### Calculated bulk modulus and maximum zone-centre phonon frequency without LO shift of crystals of space group R-3m that contain yttrium

I used UPET with PET-OMat-S to calculate the bulk modulus and maximum zone-centre phonon frequency without LO shift of 13 crystals of space group R-3m that contain yttrium. The table collects the results.

```
crystal    bulk modulus (GPa)  max. phonon at Γ, no LO shift (cm⁻¹)
YSc2Al2N5              194.64                                 677.0
YPt3B                  173.94                                 430.8
Y2ScAlN4               172.37                                 623.5
Y2ScGaN4               168.13                                 592.0
Y6ScInN8               158.68                                 561.5
Y3In2N5                152.13                                 558.1
GdYP2                   79.27                                 292.1
GdYAs2                  69.88                                 180.7
Y4Se3                   65.32                                 209.5
GdYSb2                  55.23                                 160.2
GdYBi2                  50.70                                 146.3
PrY                     33.95                                 103.0
LaY                     29.91                                  98.9
```

The bulk modulus tends to grow with the maximum zone-centre phonon frequency without LO shift, with some exceptions. One deviation concerns Y2ScGaN4 and YPt3B: with 592.0 cm⁻¹ against 430.8 cm⁻¹, Y2ScGaN4 has the higher maximum zone-centre phonon frequency without LO shift, yet its bulk modulus, 168.13 GPa, is lower than the 173.94 GPa of YPt3B. For GdYP2 292.1 cm⁻¹, GdYAs2 180.7 cm⁻¹, GdYSb2 160.2 cm⁻¹, GdYBi2 146.3 cm⁻¹, I find the maximum zone-centre phonon frequency without LO shift falling with each step down the group.